Calculations with revPBE in the unnamed plane-wave code gave mean nearest-neighbour distance, density and formation energy for 8 crystals that contain indium. The table collects the results.

| crystal | mean nearest-neighbour distance (Å) | density (g/cm³) | formation energy (eV/atom) |
|---|---|---|---|
| InSn (Cmme) | 3.288 | 6.75 | 0.0368 |
| In2AsP (P-4m2) | 2.635 | 4.86 | -0.2465 |
| InSn (NiAs type) | 3.165 | 6.25 | 0.1148 |
| MgIn2SnO6 (P-6m2) | 2.069 | 5.81 | -1.4844 |
| InTe (rock salt) | 3.173 | 6.30 | -0.2972 |
| In2PN (P-4m2) | 2.342 | 5.36 | 0.1382 |
| InSn (CsCl type) | 3.336 | 6.78 | 0.0603 |
| In2SbP (P-4m2) | 2.706 | 4.96 | -0.1451 |

The table shows a tendency. As the density grows, the mean nearest-neighbour distance mostly grows as well. The tendency fails for MgIn2SnO6 and In2AsP. The density is 5.81 g/cm³ for MgIn2SnO6 and 4.86 g/cm³ for In2AsP. The mean nearest-neighbour distance is 2.069 Å for MgIn2SnO6 and 2.635 Å for In2AsP, so that of MgIn2SnO6 is smaller. Of the crystals in the table, InSn (CsCl type) has the largest mean nearest-neighbour distance, at 3.336 Å. The smallest mean nearest-neighbour distance belongs to MgIn2SnO6, at 2.069 Å.